We calculate the distance to the site's neighbours and maximum gap near the Fermi level of 10 point defects in crystals that contain phosphorus with PBE, using VASP, and collect the results in the table below.

| crystal | crystal structure | defect | mean distance to neighbours (Å) | max. gap near the Fermi level (eV) |
|---|---|---|---|---|
| AlP | wurtzite | Ge-doped, cell of 36 atoms | 2.46 | 1.59 |
| Al2GaAs2P | Pm | Ge-doped, cell of 24 atoms | 2.47 | 0.88 |
| GaAlP2 | P-4m2 | Mg-doped, cell of 24 atoms | 2.51 | 1.42 |
| GaInP2 | P-4m2 | Mg-doped, cell of 32 atoms | 2.51 | 0.87 |
| Al6SbAs4P | Cm | Sn-doped, cell of 24 atoms | 2.70 | 0.43 |
| AlGaIn2P4 | R3m | 6.25% Te | 2.79 | 0.54 |
| Ga2AsP | R3m | Pb-doped, cell of 28 atoms | 2.72 | 0.33 |
| Al5As4P | R3m | Zn-doped, cell of 30 atoms | 2.47 | 1.18 |
| AlInAsP | Pmm2 | 25% S | 2.58 | 0.31 |
| P3N5 | Imm2 | 16.7% Si | 1.70 | 2.63 |

- AlGaIn2P4 with 6.25% Te has the largest distance to the site's neighbours in the table, 2.79 Å, and P3N5 with 16.7% Si has the smallest, 1.70 Å.
- In general, a larger distance to the site's neighbours goes with a smaller maximum gap near the Fermi level in this table.
- The tendency breaks for AlGaIn2P4 with 6.25% Te and AlInAsP with 25% S. With 2.79 Å against 2.58 Å, the distance to the site's neighbours of AlGaIn2P4 with 6.25% Te is larger, yet its maximum gap near the Fermi level (0.54 eV) is larger than that of AlInAsP with 25% S (0.31 eV).
- You find a further exception in Mg-doped GaAlP2 and Ge-doped Al2GaAs2P. Although Mg-doped GaAlP2 has the larger distance to the site's neighbours, 2.51 Å compared with 2.47 Å for Ge-doped Al2GaAs2P, its maximum gap near the Fermi level of 1.42 eV is larger than the 0.88 eV of Ge-doped Al2GaAs2P.
- Split the table into the 7 crystals that contain aluminium and the rest. The mean distance to the site's neighbours is 2.57 Å in the first group and 2.31 Å in the second.